The table lists the Debye temperature, shear modulus and bulk modulus of 8 crystals that contain silicon, calculated with GFN1-xTB in tblite 0.8.0.

| crystal | structure | elastic Debye temperature (K) | shear modulus (GPa) | bulk modulus (GPa) |
|---|---|---|---|---|
| NbSi5C6 | P3m1 | 766.5 | 99.67 | 181.8 |
| Si5Ge2Sn | Amm2 | 355.2 | 33.27 | 78.2 |
| Si4GeSn | Pmma | 352.3 | 32.66 | 77.9 |
| Si5Ge5Sn2 | Cm | 322.7 | 33.34 | 70.8 |
| Si2Ge3Sn | Imm2 | 315.5 | 33.78 | 74.8 |
| Si2Ge2Sn | Cm | 312.1 | 32.09 | 74.1 |
| Si7GeSn4 | Cm | 297.9 | 27.95 | 72.2 |
| SiGe9Sn2 | Cm | 278.9 | 30.46 | 68.9 |

Of the crystals listed, NbSi5C6 has the highest Debye temperature, at 766.5 K, and SiGe9Sn2 the lowest, at 278.9 K. On the whole, the bulk modulus is higher where the Debye temperature is higher, although the tendency is not strict. An exception is seen for Si5Ge5Sn2 and Si2Ge2Sn: Si5Ge5Sn2 has the higher Debye temperature of the two (322.7 K against 312.1 K), yet its bulk modulus is lower (70.8 GPa against 74.1 GPa).